This entry records the substitution energy, distance to the site's neighbours and density of states near the Fermi level of 13 point defects in crystals that contain tantalum. The values came from r2SCAN calculations run in the unnamed plane-wave code.

| crystal | crystal structure | defect | substitution energy (eV) | mean distance to neighbours (Å) | DOS within 0.4 eV of the Fermi level (states/eV per atom) |
|---|---|---|---|---|---|
| Ta3Ru5B2 | P4/mbm | Hf-doped, cell of 40 atoms | -0.324 | 2.65 | 0.181 |
| Ti2Ta2Si3Ge | Pm | As-doped, cell of 32 atoms | -0.184 | 2.76 | 0.507 |
| Ta2WMoC4 | Amm2 | P-doped, cell of 24 atoms | 0.010 | 2.37 | 0.470 |
| YTaC2 | R-3m | Zr-doped, cell of 28 atoms | 0.131 | 2.33 | 0.187 |
| TaWO4 | P-42_1m | F-doped, cell of 24 atoms | 0.212 | 2.23 | 0.324 |
| Ta2Si | I4/mcm | Pt-doped, cell of 24 atoms | 0.389 | 2.65 | 0.546 |
| TaNbC2 | P-6m2 | V-doped, cell of 36 atoms | 0.410 | 2.11 | 0.426 |
| TiTa2Si2 | P4/mbm | Ge-doped, cell of 30 atoms | 0.659 | 2.63 | 0.318 |
| TaAl3 | I4/mmm | W-doped, cell of 36 atoms | 0.837 | 2.80 | 0.175 |
| Ta2WMoP4 | Amm2 | As-doped, cell of 24 atoms | 0.952 | 2.55 | 0.323 |
| Ta2NbP3 | Amm2 | W-doped, cell of 30 atoms | 0.977 | 2.50 | 0.182 |
| Ta2VC3 | Immm | Mo-doped, cell of 30 atoms | 1.418 | 2.21 | 0.396 |
| TaWC | P3m1 | Si-doped, cell of 27 atoms | 3.622 | 2.35 | 0.340 |

Of the crystals in the table, Pt-doped Ta2Si had the highest density of states near the Fermi level (0.546 states/eV per atom) and W-doped TaAl3 the lowest density of states near the Fermi level (0.175 states/eV per atom). In this table, knowing the distance to the site's neighbours of a crystal said little about its density of states near the Fermi level. The mean density of states near the Fermi level was 0.457 states/eV per atom among the 3 crystals that contain silicon and 0.300 states/eV per atom among the rest. Pt-doped Ta2Si and Ge-doped TiTa2Si2 had nearly the same distance to the site's neighbours (2.65 Å and 2.63 Å) but clearly different values of density of states near the Fermi level (0.546 states/eV per atom and 0.318 states/eV per atom). Energies of the neutral defects were referenced to the pure elements, with which atoms were exchanged.